### Computed values of band gap, volume per atom and formation energy for crystals that contain sodium

The table lists the band gap, volume per atom and formation energy of 12 crystals that contain sodium, as calculated with PBEsol in Quantum ESPRESSO. With PBEsol, band gaps are usually obtained smaller than those measured.

| crystal | band gap (eV) | volume per atom (Å³) | formation energy (eV/atom) |
|---|---|---|---|
| NaLi7O4 (P-43m) | 4.5 | 8.871 | -1.734 |
| NaLiCO3 (C2/m) | 4.4 | 10.729 | -1.762 |
| Na4H3Cl (Pm-3m) | 3.2 | 17.246 | -0.560 |
| NaTcO4 (I4_1/a) | 2.9 | 13.774 | -1.685 |
| NaAsCO (R3m) | 2.8 | 30.074 | -0.336 |
| NaAgRe2O8 (I-4) | 2.3 | 13.647 | -1.557 |
| K2NaLiTa4O12 (Amm2) | 2.3 | 12.504 | -2.724 |
| NaIBr2O2 (Cmcm) | 2.0 | 26.048 | -0.744 |
| Na2ScAuF6 (Fm-3m) | 0.8 | 16.761 | -2.509 |
| Na2Zn2TeC (Pmm2) | 0.2 | 20.748 | 0.096 |
| NaNb2BiO6 (Fm-3m) | 0.0 | 12.720 | -2.159 |
| Na2HgSn (F-43m) | 0.0 | 23.317 | -0.242 |

Among the crystals listed, NaAsCO has the largest volume per atom, at 30.074 Å³, and NaLi7O4 the smallest, at 8.871 Å³. Where the formation energy is higher, the volume per atom is, as a rule, larger too. An exception is formed by NaLi7O4 and Na2ScAuF6: the formation energy of NaLi7O4 (-1.734 eV/atom) is higher than that of Na2ScAuF6 (-2.509 eV/atom), yet its volume per atom (8.871 Å³) is smaller than that of Na2ScAuF6 (16.761 Å³). Averaged over the 3 crystals that contain lithium, the volume per atom is 10.701 Å³. For the other crystals the average is 19.371 Å³.